Table of mean nearest-neighbour distance and density: crystals that contain tellurium

The table lists the mean nearest-neighbour distance and density of 14 crystals that contain tellurium, calculated with PBE+D3 in CP2K.

```
crystal               mean nearest-neighbour distance (Å)  density (g/cm³)
KNaTe (half-Heusler)                                 3.38            2.655
HgTe (zinc blende)                                   2.85            7.651
Ba3Zn3P2TeO14 (P321)                                 1.87            4.907
GaInTe3 (P6_3/mmc)                                   2.84            5.785
Bi3SbTe3S3 (Cm)                                      2.86            6.736
Zn6TeSe3S2 (C2)                                      2.40            5.028
Bi3SbTe5Se (Cm)                                      3.05            7.267
ZnTe (P6_222)                                        2.69            6.170
Cu2SnPbTe4 (I-4)                                     2.69            6.017
GaInTe2 (R3m)                                        2.71            5.407
InTe (P6_3/mmc)                                      2.84            5.482
Mg4Te3Se (P-4m2)                                     2.73            3.629
Au2HgSiTe4 (I-42m)                                   2.64            7.626
MgHg2Te3 (I-4m2)                                     2.82            6.373
```

HgTe has the highest density, 7.651 g/cm³, while KNaTe has the lowest, 2.655 g/cm³. Sorting by the density leaves the mean nearest-neighbour distance without a clear pattern.